For 9 crystals that contain gold, the table gives the mean nearest-neighbour distance and density as obtained from revPBE+D3(BJ) calculations carried out with Quantum ESPRESSO. No calculation enters the mean atomic mass. It follows from the formula of each crystal.

| crystal | structure | mean nearest-neighbour distance (Å) | mean atomic mass (u) | density (g/cm³) |
|---|---|---|---|---|
| AuSb2 | fluorite | 2.919 | 147 | 9.56 |
| In2Au | antifluorite | 2.836 | 142 | 10.09 |
| AuBr | rock salt | 2.831 | 138 | 10.13 |
| Ga2Au | antifluorite | 2.635 | 112 | 9.92 |
| Li3Au | Fm-3m | 2.593 | 54 | 6.74 |
| Al2Au | antifluorite | 2.573 | 84 | 7.95 |
| TlAuO2 | R-3m | 2.389 | 108 | 12.34 |
| Rb2AlAuF6 | Fm-3m | 2.164 | 51 | 5.08 |
| AlAuO2 | R-3m | 2.104 | 64 | 9.78 |

Of the crystals listed, AuSb2 has the largest mean nearest-neighbour distance, 2.919 Å, and AlAuO2 the smallest, 2.104 Å. As a rule, though not always, a crystal with a higher mean atomic mass also has a larger mean nearest-neighbour distance. The trend does not hold for TlAuO2 and Li3Au. With 108 u, TlAuO2 has the higher mean atomic mass (against 54 u for Li3Au), but its mean nearest-neighbour distance is smaller: 2.389 Å against 2.593 Å. Only one element differs between the members of the series Al2Au 2.573 Å, Ga2Au 2.635 Å, In2Au 2.836 Å, moving down a group, and the mean nearest-neighbour distance increases throughout.